## Computed formation energy, density and band gap for crystals of three elements

Listed here are formation energy, density and band gap for 7 crystals of three elements. The values were obtained from calculations with BLYP in SIESTA. The mean atomic mass is derived from the chemical formula rather than from the calculations.

| crystal | mean atomic mass (u) | formation energy (eV/atom) | density (g/cm³) | band gap (eV) |
|---|---|---|---|---|
| Sc2PI3 (P4/mmm) | 83.60 | −1.07 | 4.342 | 0.00 |
| TiAl2Cu (R3m) | 41.34 | −0.09 | 4.281 | 0.00 |
| W2MoO9 (P-3m1) | 50.64 | −2.23 | 5.833 | 0.20 |
| Al3BiO6 (R3) | 38.59 | −2.52 | 5.952 | 2.64 |
| Cs2IF (P4/mbm) | 102.93 | −2.35 | 3.971 | 2.97 |
| Sc3BiO6 (R3) | 43.98 | −3.07 | 5.424 | 3.05 |
| ScTaO4 (P2/c) | 48.32 | −3.52 | 6.551 | 3.86 |

In general, the formation energy is lower where the band gap is larger. One exception is given by Cs2IF and Al3BiO6, with values of band gap of 2.97 eV and 2.64 eV and values of formation energy of −2.35 eV/atom and −2.52 eV/atom. Here the crystal with the larger band gap, Cs2IF, has the higher formation energy. The mean formation energy is −2.83 eV/atom for the 4 crystals that contain oxygen and −1.17 eV/atom for all others.